### Longitudinal speed of sound and mean nearest-neighbour distance of crystals of space group Cmmm

For 19 crystals of space group Cmmm we calculated the longitudinal speed of sound and mean nearest-neighbour distance with PET-OMAD-S, using UPET 0.3.1, and the results are collected in the table below.

| crystal | longitudinal speed of sound (km/s) | mean nearest-neighbour distance (Å) |
|---|---|---|
| VMo | 5.9 | 2.5936 |
| W2MoS6O3 | 6.5 | 2.1161 |
| Ta2NbW3 | 4.3 | 2.7773 |
| W2MoS8O | 5.8 | 2.2677 |
| WMo | 5.3 | 2.7147 |
| TiVSi2 | 6.9 | 2.5028 |
| ZrGeO4 | 7.9 | 1.9389 |
| WSnO4 | 6.1 | 2.0079 |
| Bi4TeSeO4 | 3.5 | 2.5262 |
| BaLaAl8 | 4.6 | 2.7728 |
| TaMo | 4.6 | 2.7419 |
| Al3Ni5 | 6.5 | 2.4315 |
| Al3Ag | 5.2 | 2.8417 |
| LaSc3N4 | 7.5 | 2.2885 |
| ScAlIn2N4 | 7.2 | 2.1817 |
| AlW | 5.2 | 2.6898 |
| V4C3O | 8.9 | 2.0118 |
| NbMo | 5.4 | 2.7556 |
| LaYPt4Si4 | 4.2 | 2.5735 |

Across the table, the longitudinal speed of sound ranges from 3.5 km/s for Bi4TeSeO4 to 8.9 km/s for V4C3O. The mean nearest-neighbour distance tends to run against the longitudinal speed of sound, being smaller for most crystals whose longitudinal speed of sound is higher. NbMo and Bi4TeSeO4 run against this tendency. Although the longitudinal speed of sound of NbMo is higher, 5.4 km/s as against 3.5 km/s, its mean nearest-neighbour distance (2.7556 Å) is larger than that of Bi4TeSeO4 (2.5262 Å). The longitudinal speed of sound drops steadily along VMo 5.9 km/s, NbMo 5.4 km/s, TaMo 4.6 km/s, as one element is replaced by the next heavier member of its group.